The degree of spin polarisation near the Fermi level and formation energy of 9 crystals of space group I4/mmm were calculated with r2SCAN in GPAW 26.7.0 and are listed below. The mean atomic mass is not a calculated result. It follows from the formula.

```
crystal   degree of spin polarisation (%)  mean atomic mass (u)  formation energy (eV/atom)
Sr2VO4                               98.0                  41.5                       −3.02
MnSi2                                83.9                  37.0                       −0.19
CuF                                  60.8                  41.3                       −1.00
LuMn2Si2                             29.9                  68.2                       −0.62
TiMn2Ga5                             21.3                  63.3                       −0.32
Ti2Cu3                               17.8                  57.3                       −0.10
CaCo2As2                             15.3                  61.6                       −0.60
CoCu8                                 8.2                  63.0                        0.05
Ni4Ir5                                4.9                 132.9                        0.07
```

Sr2VO4 has the highest degree of spin polarisation near the Fermi level in the table, 98.0 %, and Ni4Ir5 the lowest, 4.9 %. Crystals with a higher degree of spin polarisation near the Fermi level mostly have a lower formation energy. Counterexample: MnSi2 and LuMn2Si2. Degree of spin polarisation near the Fermi level: 83.9 % and 29.9 %. Formation energy: −0.19 eV/atom and −0.62 eV/atom. So MnSi2 has the higher degree of spin polarisation near the Fermi level and yet the higher formation energy.